For 11 crystals of space group P3m1, I ran rSCAN calculations in GPAW and collected the minimum direct gaps in the table below. Before these calculations, the structures had been relaxed with PBEsol. The mean atomic mass column needs no calculation, since it is fixed by the formula.

```
crystal     mean atomic mass (u)  minimum direct gap (eV)
AlInSbAs                   84.62                    0.342
LaYO3                      55.16                    4.872
Zn2SeS                     60.45                    2.107
SiGe7                      67.06                    0.368
GaAlAs2                    61.64                    1.202
Ga3AlN4                    36.52                    2.966
Si3PbC4                    42.44                    1.384
Cd6SeS5                    76.14                    1.199
AlIn3AsP3                  67.41                    1.076
Al3Ga3AsP5                 43.33                    1.819
GaIn2AsP2                  72.71                    0.474
```

The minimum direct gap ranges from 0.342 eV for AlInSbAs up to 4.872 eV for LaYO3. The minimum direct gap and the mean atomic mass tend to move in opposite directions in this table. Cd6SeS5 has a larger minimum direct gap than SiGe7 (1.199 eV vs. 0.368 eV), yet the mean atomic mass of Cd6SeS5 is higher: 76.14 u vs. 67.06 u. Of these crystals, 3 contain indium. Their mean minimum direct gap is 0.631 eV, while the others have a mean of 1.990 eV.